We calculated the bulk modulus, mean nearest-neighbour distance and shear modulus of 15 crystals that contain arsenic. The calculations used PET-MAD-S 1.6 and were run in UPET 0.3.1. The mean atomic mass column is not computed. It is fixed by the chemical formula.

| crystal | structure | bulk modulus (GPa) | mean nearest-neighbour distance (Å) | mean atomic mass (u) | shear modulus (GPa) |
|---|---|---|---|---|---|
| Na2Mg2SbAs | Pccm | 30 | 2.863 | 48.5 | 17.56 |
| BaAsF | Cmcm | 45 | 2.599 | 77.1 | 22.48 |
| Al2InBi2As | Cm | 48 | 2.606 | 110.3 | 26.05 |
| AlIn3SbAsP2 | Ima2 | 59 | 2.512 | 78.8 | 27.46 |
| AlIn4As4P | R3m | 60 | 2.558 | 81.7 | 27.92 |
| Ba4LiAuPt2As4 | Imm2 | 56 | 2.840 | 120.3 | 30.07 |
| Al3In3As5P | Cm | 63 | 2.494 | 69.2 | 32.94 |
| AlGa7Sb2As5P | Pm | 62 | 2.455 | 72.8 | 38.15 |
| Al2InAsP2 | Cm | 69 | 2.410 | 50.9 | 38.35 |
| ZnSiAsP | R3m | 72 | 2.324 | 49.8 | 38.85 |
| Al5SbAs3P3 | Cm | 64 | 2.418 | 47.9 | 39.81 |
| Al5As4P | R3m | 70 | 2.432 | 46.6 | 40.84 |
| Al6SbAsP4 | Cm | 70 | 2.403 | 40.2 | 41.87 |
| Al6As3P2N | Cm | 82 | 2.236 | 38.6 | 48.08 |
| Ru2Mo2As3C | P3m1 | 167 | 2.401 | 78.9 | 70.03 |

Ru2Mo2As3C has the highest shear modulus in the table, 70.03 GPa. Na2Mg2SbAs has the lowest, 17.56 GPa. The bulk modulus and the shear modulus tend to rise together. A higher bulk modulus usually comes with a higher shear modulus. ZnSiAsP and Al5As4P go against this. ZnSiAsP has a higher bulk modulus (72 GPa against 70 GPa), yet its shear modulus is lower (38.85 GPa against 40.84 GPa).